Electron affinity, ionisation energy and band gap across films that contain gallium

The table below lists the electron affinity, ionisation energy and band gap of 8 films that contain gallium, all calculated with LAK in VASP 6.6.1. The crystal structures were relaxed beforehand with r2SCAN, not with the method used for these values.

| crystal | crystal structure | film | electron affinity (eV) | ionisation energy (eV) | band gap (eV) |
|---|---|---|---|---|---|
| GaAs(110) | zinc blende | 6.0 Å | 4.6 | 5.293 | 0.67 |
| Al2Ga3InSb6(010) | Cm | 6.6 Å | 4.5 | 4.868 | 0.34 |
| GaP(110) | zinc blende | 11.5 Å | 4.0 | 5.729 | 1.70 |
| GaSb(10-10) | wurtzite | 11.2 Å | 3.9 | 4.601 | 0.71 |
| Al2GaIn2P5(11-20) | R3m | 8.0 Å | 3.9 | 5.863 | 1.98 |
| GaInP2(11-20) | P3m1 | 10.0 Å | 3.7 | 5.646 | 1.96 |
| GaAlN2(11-20) | R3m | 9.4 Å | 3.3 | 5.869 | 2.57 |
| ScGaN2(11-20) | P3m1 | 5.0 Å | 2.8 | 4.599 | 1.81 |

Looking down the columns, crystals with a larger electron affinity usually show a smaller band gap. For Al2GaIn2P5(11-20) and ScGaN2(11-20), the electron affinity is 3.9 eV and 2.8 eV, and the band gap is 1.98 eV and 1.81 eV. Here the crystal with the larger electron affinity has the larger band gap, against the tendency. Of all the entries, Al2Ga3InSb6(010) has the smallest band gap (0.34 eV), while GaAlN2(11-20) has the largest (2.57 eV).